**Work function, density of states near the Fermi level and net spin moment per atom of films with (001) faces that contain iron**

The work function, density of states near the Fermi level and net spin moment per atom given here for 11 films with (001) faces that contain iron were obtained by calculation, with r2SCAN as the method and VASP as the code. The geometries entering the workflow had already been relaxed using PBEsol, not the method of the property calculations.

| crystal | crystal structure | film | work function (eV) | DOS within 0.2 eV of the Fermi level (states/eV per atom) | net moment per atom (μB) |
|---|---|---|---|---|---|
| MnFeNi2(001) | – | 8 Å, Mn at the surface | 3.890 | 0.619 | 2.04 |
| Fe2CoPt(001) | Cmcm | 8.1 Å | 4.825 | 0.622 | 2.07 |
| Fe2CoNi(001) | Cmcm | 6.1 Å | 4.845 | 0.540 | 2.14 |
| FeCo(001) | – | 8 Å, Fe at the surface | 5.015 | 0.780 | 2.35 |
| Fe2Co(001) | Fmmm | 11.9 Å | 5.011 | 0.553 | 2.43 |
| FeB4(001) | Pnnm | 7.5 Å | 5.264 | 0.204 | 0.09 |
| MnFe2(001) | Fmmm | 11.9 Å | 4.986 | 0.925 | 1.90 |
| FeNi2(001) | P2/m | 12.1 Å | 5.061 | 0.827 | 1.46 |
| FeB(001) | Pnma | 4.0 Å | 4.681 | 0.319 | 1.07 |
| FeNi(001) | C2/m | 4.3 Å | 4.149 | 0.808 | 1.87 |
| FeGe(001) | P2_13 | 6.9 Å | 4.453 | 0.597 | 1.05 |

In this table, net spin moment per atom and density of states near the Fermi level show no clear relation to each other. Among all entries, MnFe2(001) shows the highest density of states near the Fermi level and FeB4(001) the lowest density of states near the Fermi level, with values of 0.925 states/eV per atom and 0.204 states/eV per atom respectively.